Here are 15 crystals that contain tungsten. Their band gaps were calculated with GFN1-xTB in tblite. Relaxation was done separately, with r2SCAN+D3(BJ). The mean atomic mass needs no calculation, just the formula.

```
crystal     structure  mean atomic mass (u)  band gap (eV)
WSe2         P6_3/mmc                   114           1.80
TaW3Se8          Pmm2                   114           0.00
W4Se7S             Cm                   110           1.73
ReW3Se4S4        P3m1                    98           0.00
TaW3Se3S5          Cm                    94           0.00
WMo3Se8          Imm2                    92           1.22
W2Mo2Se5S3         Cm                    88           1.54
WMo3Se6S2          Cm                    84           1.26
WS2          P6_3/mmc                    83           2.26
NbW3SeS7         P3m1                    79           0.00
WMo3Se4S4          Cm                    76           1.31
TaNbW2S8           Cm                    75           0.00
Nb2W2SeS7        P3m1                    71           0.00
TaWMo2S8         Imm2                    68           0.00
WMo3SeS7           Cm                    65           1.52
```

WMo3Se4S4 and TaNbW2S8 have nearly the same mean atomic mass (76 u, 75 u) but clearly different band gap: 1.31 eV vs 0.00 eV. Sorting by the mean atomic mass does not sort the band gap in any clear way.